**Results for films that contain indium: band gap, electron affinity and ionisation energy**

Runs with HSE06 in VASP give the band gap, electron affinity and ionisation energy of 6 films that contain indium shown below. A prior relaxation with PBEsol supplies the structures used here.

| crystal | crystal structure | film | band gap (eV) | electron affinity (eV) | ionisation energy (eV) |
|---|---|---|---|---|---|
| Al3In2P5(11-20) | R3m | 6.0 Å | 1.2 | 4.764 | 5.948 |
| Ga4InP5(11-20) | R3m | 5.9 Å | 1.0 | 4.723 | 5.760 |
| In2AsP(11-20) | R3m | 6.3 Å | 1.0 | 4.372 | 5.407 |
| InAlN2(110) | I-42d | 5.0 Å | 1.8 | 3.946 | 5.761 |
| InSb(110) | zinc blende | 11.5 Å | 1.2 | 3.693 | 4.880 |
| ScInN2(110) | P4/mmm | 11.4 Å | 0.9 | 3.261 | 4.173 |

At the top in ionisation energy stands Al3In2P5(11-20) with 5.948 eV, at the bottom ScInN2(110) with 4.173 eV. Crystals with a higher ionisation energy tend to have a larger electron affinity as well. Exceptions exist, among them InAlN2(110) and Ga4InP5(11-20). The ionisation energy of InAlN2(110) is higher (5.761 eV versus 5.760 eV), while its electron affinity is smaller (3.946 eV versus 4.723 eV).